**Table of mean nearest-neighbour distance and density for crystals that contain arsenic**

This table covers 9 crystals that contain arsenic. Its columns hold the mean nearest-neighbour distance and density, which we obtain from PBEsol calculations in Quantum ESPRESSO. The column of mean atomic mass needs no calculation. We read it off the formula.

```
crystal                mean nearest-neighbour distance (Å)  density (g/cm³)  mean atomic mass (u)
NaLiAsPN4 (I-4)                                     1.8242            3.624                  24.0
CdAs2O6 (P-31m)                                     1.9100            5.855                  39.8
Cu3AsS3 (R3c)                                       2.2289            5.038                  51.7
LiAsSe2 (C2/m)                                      2.4941            4.858                  60.0
AlGa2InAs3P (Pm)                                    2.4341            4.782                  67.1
AlGa2InAs4 (P3m1)                                   2.4790            5.003                  72.6
AlIn4As5 (I-4m2)                                    2.5860            5.285                  86.1
HgSiSbAs (I2_12_12_1)                               2.5143            6.583                 106.3
In3Sb2As (I-4m2)                                    2.7434            5.652                 110.5
```

The mean nearest-neighbour distance is largest for In3Sb2As and smallest for NaLiAsPN4: 2.7434 Å against 1.8242 Å. The mean atomic mass and the mean nearest-neighbour distance mostly go up together in this table. Compare AlGa2InAs3P and LiAsSe2. The mean atomic mass of AlGa2InAs3P is higher, 67.1 u against 60.0 u, but its mean nearest-neighbour distance is smaller: 2.4341 Å against 2.4941 Å.